### Crystals of space group P4/mmm: shear modulus and mean nearest-neighbour distance

All values in the table are calculated. They cover the shear modulus and mean nearest-neighbour distance of 13 crystals of space group P4/mmm and come from vdW-DF-cx runs in SIESTA.

```
crystal,shear modulus (GPa),mean nearest-neighbour distance (Å)
TiVN2,185.8,2.0812
Sc2AlInN4,137.7,2.1165
Sc2AlGaN4,158.0,2.1449
KLaSn2O6,84.4,2.2100
TiPbSO2,69.5,2.2320
VGa,59.9,2.6380
ZrTiGe2,39.4,2.6598
Na2BrF,17.2,2.7678
YPbPS,43.5,2.8860
Ca2SeS,38.8,2.8950
Li2SnPb,14.5,3.0305
YPbPTe,36.2,3.0358
RbSr3AsSe2,18.2,3.0752
```

Of these crystals, TiVN2 has the highest shear modulus, at 185.8 GPa, whilst Li2SnPb has the lowest shear modulus, at 14.5 GPa. The shear modulus generally runs against the mean nearest-neighbour distance: where one is larger, the other is usually lower. The tendency does not hold for Ca2SeS against Na2BrF: the mean nearest-neighbour distance is larger for Ca2SeS (2.8950 Å against 2.7678 Å), whereas its shear modulus is higher (38.8 GPa against 17.2 GPa). RbSr3AsSe2 and Li2SnPb are a further exception: RbSr3AsSe2 has the larger mean nearest-neighbour distance (3.0752 Å against 3.0305 Å), yet its shear modulus is higher (18.2 GPa against 14.5 GPa). Averaged over the 3 crystals that contain nitrogen, the shear modulus is 160.5 GPa. For the others it is 42.2 GPa.